**Band gaps of crystals that contain oxygen**

For 14 crystals that contain oxygen, the band gaps were calculated with SCAN in VASP, and the results are collected in the table. The geometries come from an earlier relaxation with PBEsol. Unlike the other columns, the mean atomic mass is not calculated but taken from the formula of each crystal. Some of the crystals considered here exist only on paper, and calculations like these do not show whether all of them can be made.

```
crystal,structure,band gap (eV),mean atomic mass (u)
YTiO3,cubic perovskite,0.000,37.0
La2AlRuO6,Fm-3m,0.000,50.2
V2AuBiO6,Pmm2,0.000,60.4
Sr2ZrNbO6,P4/mmm,0.000,45.5
ZrWO5,I4mm,1.719,50.7
BaSn2PbO6,P4/mmm,1.888,67.8
NaNbO3,Pm,2.390,32.8
BaCaTi2O6,Amm2,2.508,36.9
BaSrHfTiO6,I-4,3.051,54.7
HfTi3O8,Pm,3.401,37.5
SrCaHf2O6,P4/mmm,4.263,58.1
HfO2,P2_1/c,4.490,70.2
Y2O3,P-3m1,4.709,45.2
NaAlSi2O6,C2/c,6.058,20.2
```

There is no obvious connection here between the band gap and the mean atomic mass. Of the crystals listed, 4 contain hafnium. Their mean band gap is 3.801 eV, while that of the others is 1.927 eV.